## Ionisation energy, electron affinity, minimum direct gap and surface energy for a set of films that contain magnesium

This entry covers 11 films that contain magnesium. Their ionisation energy, electron affinity, minimum direct gap and surface energy were calculated with PBE, using VASP 6.6.1.

| crystal | crystal structure | film | ionisation energy (eV) | electron affinity (eV) | minimum direct gap (eV) | surface energy (J/m²) |
|---|---|---|---|---|---|---|
| MgZn2SeS2(11-20) | P3m1 | 7.9 Å | 6.09 | 3.6 | 2.451 | 0.35 |
| MgGaInO4(11-20) | R3m | 8.5 Å | 5.97 | 4.3 | 1.642 | 1.09 |
| MgGeO3(0001) | R-3 | 18.6 Å | 5.78 | 2.2 | 3.721 | 0.91 |
| MgCd2O3(11-20) | P3m1 | 8.7 Å | 5.49 | 4.6 | 0.984 | 0.74 |
| MgZn2Te3(11-20) | P3m1 | 6.7 Å | 5.39 | 3.5 | 1.952 | 0.27 |
| MgSiN2(11-20) | R3m | 4.6 Å | 5.03 | 3.8 | 1.356 | 1.25 |
| Mg2PCl(11-20) | P3m1 | 7.9 Å | 4.99 | 3.5 | 1.519 | 0.55 |
| MgPbO2(100) | P4/nmm | 9.6 Å | 4.96 | 3.6 | 1.385 | 0.51 |
| MgPbSeS(11-20) | R3m | 6.1 Å | 4.57 | 3.8 | 0.848 | 0.52 |
| Mg3SeO2(11-20) | P-3m1 | 5.0 Å | 4.33 | 4.1 | 0.183 | 0.81 |
| Mg2Sn(111) | antifluorite | 7.9 Å | 3.54 | 3.1 | 1.083 | 0.44 |

The largest minimum direct gap here is 3.721 eV, for MgGeO3(0001). The smallest is 0.183 eV, for Mg3SeO2(11-20). Where the minimum direct gap is larger, the ionisation energy is mostly higher too. Mg2PCl(11-20) has a larger minimum direct gap than MgCd2O3(11-20), at 1.519 eV against 0.984 eV. Yet its ionisation energy is lower, at 4.99 eV against 5.49 eV.